### Computed volume per atom, refractive index, band gap and maximum zone-centre phonon frequency without LO shift of crystals that contain tin

The values in this table are volume per atom, refractive index, band gap and maximum zone-centre phonon frequency without LO shift for 6 crystals that contain tin, calculated in VASP 6.6.1 at the PBEsol level.

```
crystal    structure  volume per atom (Å³)  long-wavelength refractive index  band gap (eV)  max. phonon at Γ, no LO shift (cm⁻¹)
SnF2        P4_12_12                 17.38                               1.9           3.10                                   413
ZrSnO4         I-4m2                 14.11                               2.1           3.24                                   694
Si3SnO8          P-4                 16.35                               1.6           3.87                                  1107
TiSnO3        P2_1/m                 14.14                               2.5           1.98                                   768
HfSnO4      I4_1/amd                 12.84                               2.2           2.43                                   838
TiSnPb2O6       Amm2                 13.10                               2.6           2.20                                   770
```

If you compare band gaps and refractive indices, the crystals with the larger band gaps mostly have the lower refractive indices. ZrSnO4 and SnF2 are a case where the trend breaks. Although ZrSnO4 has the larger band gap, at 3.24 eV versus 3.10 eV, its refractive index is higher, at 2.1 versus 1.9. The band gap is largest for Si3SnO8, with 3.87 eV, and smallest for TiSnO3, with 1.98 eV.